Computed maximum atomic spin moment and maximum gap near the Fermi level for aluminium vacancies

Below are 10 aluminium vacancies. The maximum atomic spin moment and maximum gap near the Fermi level in the table come from LDA calculations run in CP2K 2026.2. All geometries come from an earlier relaxation with r2SCAN.

```
crystal     crystal structure                                      defect  max. spin moment of an atom (μB)  max. gap near the Fermi level (eV)
Al7Sb6As                  R3m  Al vacancy (site 2 of 7), cell of 41 atoms                              0.36                                0.92
K2NaAlF6                Fm-3m                Al vacancy, cell of 39 atoms                              0.49                                5.68
AlGaS3                     Cm  Al vacancy (4-fold site), cell of 29 atoms                              0.52                                0.68
Al2O3                     R-3  Al vacancy (site 3 of 3), cell of 39 atoms                              0.60                                5.39
AlN                  wurtzite                Al vacancy, cell of 35 atoms                              0.67                                3.47
Al2GaInN4                  Pm  Al vacancy (site 2 of 2), cell of 31 atoms                              0.67                                1.49
ScAlN2                 Pna2_1                Al vacancy, cell of 31 atoms                              0.67                                2.13
Al3Ga2InN6                 Cm  Al vacancy (site 1 of 3), cell of 35 atoms                              0.71                                1.47
Al5InN6                    R3  Al vacancy (site 1 of 3), cell of 23 atoms                              0.76                                2.01
ScAl5N6                    R3  Al vacancy (site 2 of 3), cell of 23 atoms                              0.81                                2.81
```

In this table the maximum gap near the Fermi level and the maximum atomic spin moment show no clear relation. The maximum gap near the Fermi level ranges from 0.68 eV for the Al vacancy in AlGaS3 up to 5.68 eV for the Al vacancy in K2NaAlF6. Averaged over the 3 entries that contain gallium, the maximum gap near the Fermi level is 1.21 eV. The remaining crystals average 3.20 eV.